### Table of crystals of space group P4/mbm with their computed density of states near the Fermi level and volume per atom

Let's start with the table. It holds the density of states near the Fermi level and volume per atom of 6 crystals of space group P4/mbm, all computed with LDA in GPAW 26.7.0.

```
crystal  DOS within 0.2 eV of the Fermi level (states/eV per atom)  volume per atom (Å³)
ScB2C2                                                       0.167                 8.620
Ta3Ga2                                                       0.319                15.929
Ta3B2                                                        0.265                12.112
YB2C2                                                        0.171                 9.699
LaB2C2                                                       0.194                11.112
Ta3Be2                                                       0.828                13.480
```

Roughly speaking, the crystals that have the higher density of states near the Fermi level are also the ones with the larger volume per atom, though there are exceptions. One pair that breaks the pattern is Ta3Be2 and Ta3Ga2. The density of states near the Fermi level of Ta3Be2 is 0.828 states/eV per atom and that of Ta3Ga2 is 0.319 states/eV per atom, yet the volume per atom of Ta3Be2, 13.480 Å³, is smaller than the 15.929 Å³ of Ta3Ga2. In the series ScB2C2 8.620 Å³, YB2C2 9.699 Å³, LaB2C2 11.112 Å³ we swap one element for the next one down its group, and each swap raises the volume per atom. If we split the table, the 3 crystals that contain tantalum average 13.840 Å³ in volume per atom, and the others average 9.810 Å³. If you scan the volume per atom column, the top value belongs to Ta3Ga2 with 15.929 Å³ and the bottom value to ScB2C2 with 8.620 Å³.